The table below lists the band gap, density and volume per atom of 9 crystals of space group Imm2 that contain tin, calculated with LAK in VASP 6.6.1. The column with the mean atomic mass is derived from the formula and not from any calculation.

```
crystal     mean atomic mass (u)  band gap (eV)  density (g/cm³)  volume per atom (Å³)
SiGeSn2O8                   38.8            2.7             6.14                10.504
HfSiGeSnO8                  43.8            3.3             6.87                10.597
TiSnPb2O6                   67.7            3.1             8.39                13.401
Si2GeSnC2                   45.3            0.0             4.85                15.500
Si2Ge3Sn                    65.5            0.7             4.42                24.611
Si3Ge5Sn2                   68.5            0.6             4.52                25.162
Si2Sn                       58.3            0.8             3.81                25.384
Ge5Sn                       80.3            0.0             5.07                26.326
Ge3Sn3Pb4                  140.3            0.0             6.34                36.743
```

Splitting the table by whether the crystals contain oxygen gives a mean band gap of 3.0 eV for those 3 and 0.3 eV for the rest. A crystal with a larger band gap usually has a smaller volume per atom, with some exceptions. Si2Sn and Si2GeSnC2 run against this tendency. Si2Sn has the larger band gap of the two (0.8 eV and 0.0 eV), while its volume per atom is larger (25.384 Å³ and 15.500 Å³).